### Calculated volume per atom, formation energy and density of crystals of space group R-3m

My calculations with PBE in Quantum ESPRESSO gave the volume per atom, formation energy and density of the 8 crystals of space group R-3m shown in the table. I did not calculate the mean atomic mass, since it can be worked out from the chemical formula alone.

```
crystal    volume per atom (Å³)  formation energy (eV/atom)  mean atomic mass (u)  density (g/cm³)
GaInN2                     11.3                        0.21                    53            7.781
ZrNb3C4                    11.7                       -0.70                    52            7.445
CuAsF4                     12.7                       -1.44                    36            4.688
Al2Co2Cu                   12.8                        0.04                    47            6.130
Ti5Al2C3                   13.2                       -0.80                    33            4.130
Ni3IrSi8                   14.0                       -0.39                    49            5.856
AlCu2Ag                    14.1                       -0.08                    65            7.732
Cs2Ga2SO3                  22.9                       -1.51                    61            4.399
```

As far as I can see, the density tends to be higher where the formation energy is higher, with some exceptions. I noticed at least one case that does not fit. With 0.04 eV/atom, the formation energy of Al2Co2Cu is higher than the -0.70 eV/atom of ZrNb3C4, but the density of Al2Co2Cu is lower, at 6.130 g/cm³ against 7.445 g/cm³. I found the highest density for GaInN2, at 7.781 g/cm³, while the lowest belongs to Ti5Al2C3, at 4.130 g/cm³.